Results for crystals that contain niobium: minimum direct gaps

The table lists minimum direct gaps for 11 crystals that contain niobium, calculated with r2SCAN in VASP. The crystal structures had been relaxed with PBEsol before these calculations. Unlike the other columns, the mean atomic mass needs no calculation: the formula fixes it.

| crystal | structure | mean atomic mass (u) | minimum direct gap (eV) |
|---|---|---|---|
| K2Li8TaNbO10 | P1 | 26 | 4.5 |
| ScNbO4 | Pmn2_1 | 34 | 2.9 |
| YNbSi2O8 | I-4m2 | 30 | 3.3 |
| LaNbPb2O6 | Fm-3m | 74 | 2.0 |
| HfNb2O6 | P4_2/mnm | 51 | 0.3 |
| NbAlO4 | P2_12_12 | 31 | 3.0 |
| KNbO3 | R-3 | 36 | 4.4 |
| Ta3NbO10 | Cm | 57 | 2.4 |
| Lu2NbVO8 | C2 | 52 | 3.0 |
| Ba2ScNbO6 | P4/mmm | 51 | 1.0 |
| TaNbAg2O6 | Fm-3m | 59 | 2.1 |

The minimum direct gap ranges from 0.3 eV for HfNb2O6 to 4.5 eV for K2Li8TaNbO10. In most cases a higher mean atomic mass comes with a smaller minimum direct gap. Not every pair follows this. For TaNbAg2O6 the mean atomic mass is 59 u, for HfNb2O6 it is 51 u, yet the minimum direct gap of TaNbAg2O6, at 2.1 eV, is larger than the 0.3 eV of HfNb2O6.

Whether every crystal here can actually be made is not settled by calculations of this kind. Some are known only on paper.